## The gap between filled and empty levels and defect formation energy of point defects in crystals that contain silicon

The table lists 12 point defects in crystals that contain silicon. For each one it gives the gap between filled and empty levels and defect formation energy. All values were calculated with PBE in Quantum ESPRESSO 7.5.

```
crystal    crystal structure                                                                          defect  gap between filled and empty levels (eV)  defect formation energy (eV)
Si3Ge3N8                 P-6                                              N-on-Si antisite, cell of 28 atoms                                     0.000                          9.90
Si2Ge                   C2/m                                      Si vacancy (site 4 of 4), cell of 35 atoms                                     0.000                          3.12
SnSiO4               P-42_1m                                             Sn-on-Si antisite, cell of 24 atoms                                     1.995                          3.37
Si5Ge3                    Cm                                      Ge vacancy (site 3 of 3), cell of 31 atoms                                     0.000                          3.48
Mg4SiGeO8               P3m1                               Ge-on-Mg antisite (site 1 of 2), cell of 28 atoms                                     2.127                          5.10
SiGe                      Cm                                      Ge vacancy (site 1 of 5), cell of 29 atoms                                     0.000                          2.89
Si3Ge                    R3m                                             Si-on-Ge antisite, cell of 28 atoms                                     0.646                          0.01
Si3Ge5                 P-43m                                                    Si vacancy, cell of 31 atoms                                     0.000                          2.63
SiGe3                   P3m1                     Si-on-Ge antisite (next to 3 Ge and 1 Si), cell of 36 atoms                                     0.000                         -0.12
HfSiC2                   R3m  Hf-on-Si antisite, +2.25% biaxial strain in the (0001) plane, cell of 28 atoms                                     1.020                         -1.03
Si                       R-3                                      Si vacancy (site 1 of 2), cell of 31 atoms                                     0.000                          2.44
Si6SnPb                  R3m                                                    Sn vacancy, cell of 31 atoms                                     0.000                          1.46
```

The defect formation energy ranges from -1.03 eV for the Hf-on-Si antisite in HfSiC2 up to 9.90 eV for the N-on-Si antisite in Si3Ge3N8. The gap between filled and empty levels and the defect formation energy show no clear link in this table.